Minimum direct gap and volume per atom in a set of crystals that contain zirconium

I calculated the minimum direct gap and volume per atom of 13 crystals that contain zirconium with PBEsol in Quantum ESPRESSO and list the results in the table below. The mean atomic mass in the table is not a result of the calculations but follows directly from each formula.

| crystal | structure | mean atomic mass (u) | minimum direct gap (eV) | volume per atom (Å³) |
|---|---|---|---|---|
| ZrSeO | P4/nmm | 62.06 | 0.432 | 14.6 |
| MgZrInIr | F-43m | 105.64 | 1.302 | 17.6 |
| ZrTiMn2O6 | R3 | 34.50 | 1.446 | 11.3 |
| MgZr2PbO6 | P4/mmm | 50.99 | 2.065 | 13.8 |
| ZrHfPb2O6 | I4/m | 78.01 | 2.229 | 13.8 |
| ZrCdO3 | R3c | 50.33 | 2.571 | 12.9 |
| ZrTi2GeO8 | I-42m | 32.30 | 2.733 | 10.0 |
| ZrHfSi2O8 | P-4m2 | 37.82 | 3.610 | 11.3 |
| BaZrHfPbO6 | Pmmm | 71.02 | 3.631 | 14.3 |
| Ca2ZrHfO6 | P4/mmm | 44.59 | 3.727 | 13.6 |
| MgZrO3 | Pnma | 32.71 | 4.038 | 11.4 |
| CaZrO2F2 | R3m | 33.55 | 4.170 | 12.2 |
| ZrHfGe2O8 | I-4m2 | 45.25 | 4.266 | 11.7 |

MgZrInIr shows the largest volume per atom in the table, 17.6 Å³, while ZrTi2GeO8 shows the smallest, 10.0 Å³. In general, the mean atomic mass is higher where the volume per atom is larger, although the trend is not strict. Compare ZrSeO and ZrHfPb2O6. The volume per atom of ZrSeO is larger (14.6 Å³ against 13.8 Å³), but its mean atomic mass is lower (62.06 u against 78.01 u), contrary to the tendency.